The table below collects the band gap and lattice parameter a for 10 crystals of space group P-43m that contain oxygen, computed with PBE in GPAW 26.7.0. The mean atomic mass column isn't a calculated result, since it simply follows from the formula.

```
crystal  mean atomic mass (u)  band gap (eV)  a (Å)
Hf4H7O                     61          0.000   4.81
Zn4SO3                     43          0.421   4.82
Zr4H7O                     32          0.000   4.86
ZnCd3O4                    58          0.000   4.99
Zn4TeO3                    55          0.000   5.01
Ca3ZnO4                    31          2.447   5.09
Zn4S3O                     47          1.054   5.24
Zn4Te3O                    83          0.000   5.78
K5Na3O4                    27          1.644   6.20
K7NaO4                     30          1.655   6.38
```

There's a trend here: go to a higher mean atomic mass and the band gap tends to be smaller. Not every pair fits. With 31 u, Ca3ZnO4 has a higher mean atomic mass than K5Na3O4 (27 u), and still its band gap of 2.447 eV is larger than that of K5Na3O4, 1.644 eV.